Listed below are 8 crystals that contain tin with their density, formation energy and volume per atom. All values were computed with rev-vdW-DF2 using VASP.

| crystal | structure | density (g/cm³) | formation energy (eV/atom) | volume per atom (Å³) |
|---|---|---|---|---|
| MgGe2SnO4 | I4mm | 4.720 | -1.6093 | 15.49 |
| ZrSn2S6 | C2/m | 4.171 | -0.8658 | 23.05 |
| WMo2SnS8 | P-6m2 | 5.487 | -0.7328 | 18.94 |
| ReMoSn2S8 | P3m1 | 5.344 | -0.3923 | 20.09 |
| SnSb2TeSe3 | P1 | 6.021 | -0.2981 | 28.63 |
| Sn3Sb6Te7Se5 | P1 | 6.183 | -0.2313 | 30.37 |
| GeSn3Te8 | P2/m | 6.603 | -0.0947 | 30.38 |
| Ge4SnTe4Se | P4mm | 5.804 | 0.0753 | 28.57 |

The formation energy is highest for Ge4SnTe4Se and lowest for MgGe2SnO4, at 0.0753 eV/atom and -1.6093 eV/atom respectively. A higher formation energy mostly goes with a higher density in these crystals. Counter to this, Ge4SnTe4Se combines a higher formation energy than Sn3Sb6Te7Se5 (0.0753 eV/atom against -0.2313 eV/atom) with a lower density (5.804 g/cm³ against 6.183 g/cm³). Within the table, the 4 crystals that contain tellurium show a mean formation energy of -0.1372 eV/atom, compared with -0.9001 eV/atom for those that do not.